## Calculated mean nearest-neighbour distance and formation energy of crystals of three elements

For 10 crystals of three elements, the mean nearest-neighbour distance and formation energy were calculated with PBE+D3 using SIESTA, and the results are collected in the following table. Derived from the formula alone, the mean atomic mass is not a calculated result.

| crystal | structure | mean atomic mass (u) | mean nearest-neighbour distance (Å) | formation energy (eV/atom) |
|---|---|---|---|---|
| Mg3Al2O6 | R3m | 20 | 1.9339 | -2.821 |
| KClO3 | R3m | 25 | 1.8066 | -0.930 |
| Na3PS4 | P-42_1c | 29 | 2.3670 | -1.087 |
| Al5As3P2 | R3m | 42 | 2.4174 | -0.558 |
| Cd2SiO4 | Pbam | 45 | 1.9588 | -1.871 |
| GaInS2 | P-6m2 | 62 | 2.4674 | -0.691 |
| AlGa4As5 | I-4 | 68 | 2.4793 | -0.398 |
| In2AsP | P-4m2 | 84 | 2.6080 | -0.253 |
| Zn3Te2Se | Cmc2_1 | 88 | 2.5740 | -0.394 |
| GaInTe2 | P-6m2 | 110 | 2.7128 | -0.353 |

With -0.253 eV/atom, In2AsP shows the highest formation energy of the set, whereas Mg3Al2O6, at -2.821 eV/atom, shows the lowest formation energy. On the whole, a higher formation energy goes with a larger mean nearest-neighbour distance in this table. For KClO3 and Cd2SiO4 the tendency does not hold. With -0.930 eV/atom, the formation energy of KClO3 is higher than the -1.871 eV/atom of Cd2SiO4, yet its mean nearest-neighbour distance, 1.8066 Å, is smaller than 1.9588 Å.